Each row gives elastic constant C12, elastic constant C11 and lattice parameter a for one of 9 crystals with the cubic perovskite structure. The values come from PET-OMat-S calculations in UPET.

| crystal | C12 (GPa) | C11 (GPa) | a (Å) |
|---|---|---|---|
| SrHfO3 | 75.23 | 336 | 4.1382 |
| CaTiO3 | 97.23 | 326 | 3.8881 |
| SrTiO3 | 97.50 | 312 | 3.9428 |
| SrZrO3 | 73.82 | 310 | 4.1735 |
| YVO3 | 121.94 | 270 | 3.8898 |
| TlBiO3 | 47.55 | 192 | 4.3227 |
| NdFeS3 | 66.80 | 125 | 4.5457 |
| FeBiTe3 | 43.08 | 78 | 5.1184 |
| ScFeTe3 | 39.92 | 39 | 5.1180 |

The elastic constant C12 ranges from 39.92 GPa for ScFeTe3 to 121.94 GPa for YVO3. Crystals with a higher elastic constant C12 mostly have a smaller lattice parameter a. SrTiO3 and CaTiO3 go against this tendency. SrTiO3 has the higher elastic constant C12 of the two (97.50 GPa against 97.23 GPa). Yet its lattice parameter a is larger: 3.9428 Å against 3.8881 Å. Consider SrTiO3 97.50 GPa, SrZrO3 73.82 GPa, SrHfO3 75.23 GPa. Only one element differs, moving down a group, but the elastic constant C12 goes up and down. Averaged over the 3 crystals that contain iron, the elastic constant C12 is 49.93 GPa. Over the remaining crystals it is 85.55 GPa.